The table below lists the change in volume per atom and gap between filled and empty levels of 8 point defects in crystals that contain cadmium, all calculated with HSE06 in VASP.

| crystal | crystal structure | defect | change in volume (%) | gap between filled and empty levels (eV) |
|---|---|---|---|---|
| CdS | zinc blende | 3.7% I | 2.065 | 0.00 |
| CdGeAs2 | I-42d | Sb-doped, cell of 40 atoms | 2.109 | 0.00 |
| Cd4Te3S | Pmm2 | Cl-doped, cell of 32 atoms | 2.185 | 0.00 |
| CdAs2 | I4_122 | 6.25% Bi | 2.024 | 0.81 |
| CdSiP2 | I-42d | 25% Zn | -2.426 | 2.04 |
| CdTe | wurtzite | Sn-doped, cell of 36 atoms | 1.574 | 1.05 |
| CdSe | wurtzite | 25% Be | -10.579 | 1.82 |
| ZnCdSn2As4 | I-4 | Al-doped, cell of 40 atoms | 0.880 | 0.00 |

There is a tendency here: the larger the change in volume per atom, the smaller the gap between filled and empty levels. It does not hold for every pair. Not every pair follows this. The gap between filled and empty levels of CdAs2 with 6.25% Bi (0.81 eV) is larger than that of Al-doped ZnCdSn2As4 (0.00 eV), even though CdAs2 with 6.25% Bi has a larger change in volume per atom, 2.024 % against 0.880 %.